## Minimum direct gaps for crystals that contain boron

Calculated values of minimum direct gaps for 10 crystals that contain boron follow. Method: r2SCAN0. Program: VASP 6.6.1. Before these calculations, each structure was relaxed with r2SCAN. The mean atomic mass is not a calculated result. It follows from the formula.

```
crystal         mean atomic mass (u)  minimum direct gap (eV)
YAlBN3 (P3m1)                     28                    3.846
ScAlBN3 (P3m1)                    21                    5.120
AlBPN (Pmc2_1)                    21                    2.783
InB2PN2 (P3m1)                    33                    2.089
GaB2PN2 (P3m1)                    25                    3.084
GaBPN (Pmc2_1)                    31                    2.349
AlB2N3 (Imm2)                     15                    5.880
In2BN3 (P3m1)                     47                    2.130
AlB2PN2 (P3m1)                    18                    3.302
B2PN (R3m)                        17                    3.166
```

Where the minimum direct gap is larger, the mean atomic mass is usually lower. YAlBN3 runs against this: its minimum direct gap is larger than that of AlBPN (3.846 eV against 2.783 eV), yet its mean atomic mass is higher (28 u against 21 u). Although InB2PN2 and In2BN3 are close in minimum direct gap (2.089 eV and 2.130 eV), the mean atomic mass of InB2PN2 is 33 u and that of In2BN3 is 47 u.